The table lists 9 crystals of three elements together with their elastic constant C11 and Young's modulus, calculated with SevenNet-l3i5+D3(BJ) in SevenNet 0.13.0.

\begin{tabular}{lrr}
\hline
crystal & C11 (GPa) & Young's modulus (GPa) \\
\hline
GaInTe2 (P-6m2) & 55 & 27.92 \\
Ga3InTe4 (P3m1) & 59 & 30.29 \\
Zn3HgTe4 (P3m1) & 64 & 39.99 \\
BiSbS3 (R3m) & 83 & 52.59 \\
Ga2InAs3 (P6\_3mc) & 90 & 64.97 \\
AlNO4 (P3\_221) & 101 & 94.36 \\
LuScF6 (P-3m1) & 169 & 121.02 \\
Mg2GeO4 (P-3m1) & 176 & 163.71 \\
Y3AlO6 (R3) & 282 & 170.84 \\
\hline
\end{tabular}

With respect to the Young's modulus, the extremes are Y3AlO6 at 170.84 GPa and GaInTe2 at 27.92 GPa. Sorting the table by Young's modulus or by elastic constant C11 yields the same sequence of crystals. The 3 crystals that contain oxygen have a mean Young's modulus of 142.97 GPa. For the remaining crystals the mean is 56.13 GPa.